The table below lists the formation energy, estimated Vickers hardness and density of 11 crystals that contain aluminium, calculated with MACE-MPA-0 in MACE 0.3.16.

| crystal | structure | formation energy (eV/atom) | estimated Vickers hardness (GPa) | density (g/cm³) |
|---|---|---|---|---|
| Al3GaIn2P6 | P31m | -0.4394 | 5.82 | 3.5 |
| Ga3AlAs4 | P-43m | -0.3866 | 5.08 | 4.7 |
| AlAs | Pa-3 | -0.3402 | 5.22 | 3.9 |
| AlGa3SbAs3 | Cm | -0.3166 | 4.37 | 4.8 |
| AlIn2As3 | Pm | -0.3062 | 3.64 | 4.9 |
| AlGaBP3 | Imm2 | -0.2708 | 6.42 | 3.2 |
| Al3Ga2InSb6 | Pm | -0.1533 | 3.58 | 4.8 |
| Al2GaInSb4 | Pmm2 | -0.1516 | 3.47 | 4.8 |
| Al2GaIn3Sb6 | P31m | -0.1324 | 3.16 | 5.0 |
| AlGaIn2Sb4 | P3m1 | -0.1309 | 3.17 | 5.1 |
| Al2B3Sb5 | C2 | 0.2522 | 4.63 | 5.2 |

Crystals with a higher estimated Vickers hardness generally had a lower density. Against the tendency, Al2B3Sb5 shows a higher estimated Vickers hardness than Al2GaInSb4 (4.63 GPa vs. 3.47 GPa), while its density is higher (5.2 g/cm³ vs. 4.8 g/cm³). AlGaBP3 came out with the highest estimated Vickers hardness, 6.42 GPa. At the other end, Al2GaIn3Sb6 gave 3.16 GPa. Of the entries, 6 contain antimony. Their mean estimated Vickers hardness was 3.73 GPa, against 5.24 GPa for the others.